Table of electron affinity, band gap and ionisation energy for films that contain selenium

This table lists the electron affinity, band gap and ionisation energy of 10 films that contain selenium. All values were calculated with PBE+D3 in GPAW 26.7.0. Before these calculations, the structures had been relaxed with PBEsol.

\begin{tabular}{lrrrrr}
\hline
crystal & crystal structure & film & electron affinity (eV) & band gap (eV) & ionisation energy (eV) \\
\hline
ZnSe(110) & – & 12 Å, Se at the surface & 3.81 & 1.826 & 5.640 \\
Cd2SeS(110) & P4/mmm & 5.5 Å & 4.56 & 0.777 & 5.342 \\
Bi2SeO2(101) & I4/mmm & 11.1 Å & 3.18 & 1.389 & 4.566 \\
Zn3TeSe2(110) & – & 12 Å, Te at the surface & 3.52 & 1.499 & 5.019 \\
Cd2SnTeSe2(11-20) & P-3m1 & 4.2 Å & 3.85 & 1.404 & 5.255 \\
Cd3TeSeS(010) & Cm & 8.7 Å & 4.09 & 1.528 & 5.620 \\
BiSbTe2Se(010) & Cm & 4.2 Å & 3.32 & 1.181 & 4.498 \\
Zn2TeSe(11-20) & P3m1 & 6.2 Å & 3.43 & 2.180 & 5.615 \\
MgCdSe2(110) & I-42d & 12.7 Å & 4.07 & 1.949 & 6.015 \\
InCuSe2(110) & I-42d & 8.2 Å & 4.32 & 0.677 & 4.995 \\
\hline
\end{tabular}

MgCdSe2(110) has the highest ionisation energy in the table, at 6.015 eV. BiSbTe2Se(010) has the lowest ionisation energy, at 4.498 eV. In most cases a higher ionisation energy goes with a larger band gap. Take ZnSe(110) and Zn2TeSe(11-20). The ionisation energy of ZnSe(110) is higher, 5.640 eV against 5.615 eV. But its band gap is smaller, 1.826 eV against 2.180 eV.